### Mean nearest-neighbour distance and minimum optical phonon frequency of crystals of space group Amm2 that contain arsenic

Calculated with PET-OMAD-S in UPET, the mean nearest-neighbour distance and minimum optical phonon frequency of 10 crystals of space group Amm2 that contain arsenic are listed here.

| crystal | mean nearest-neighbour distance (Å) | min. optical phonon at Γ (cm⁻¹) |
|---|---|---|
| Y2GaSn2As | 2.9280 | 45 |
| In4Sb3As | 2.7338 | 35 |
| GaIn3Sb3As | 2.6881 | 28 |
| Al4Sb3As | 2.5713 | 51 |
| Ga4Sb3As | 2.5557 | 40 |
| Al2In2SbAs3 | 2.5427 | 36 |
| Cu8SbAs3 | 2.4705 | 42 |
| ZrHf3As3C | 2.4686 | 68 |
| Al4As3P | 2.4158 | 67 |
| B4Sb3As | 2.1692 | 88 |

At the ends of the minimum optical phonon frequency range stand GaIn3Sb3As, with 28 cm⁻¹, and B4Sb3As, with 88 cm⁻¹. A higher minimum optical phonon frequency tends to go with a smaller mean nearest-neighbour distance, with some exceptions. An exception is Y2GaSn2As. Its minimum optical phonon frequency, 45 cm⁻¹, is higher than that of Al2In2SbAs3, 36 cm⁻¹, but its mean nearest-neighbour distance, 2.9280 Å, is larger than the 2.5427 Å of Al2In2SbAs3. For the 3 crystals that contain indium, the minimum optical phonon frequency averages 33 cm⁻¹. The remaining crystals average 57 cm⁻¹. In the series B4Sb3As 88 cm⁻¹, Al4Sb3As 51 cm⁻¹, Ga4Sb3As 40 cm⁻¹, In4Sb3As 35 cm⁻¹, one element moves down its group and the minimum optical phonon frequency falls each time.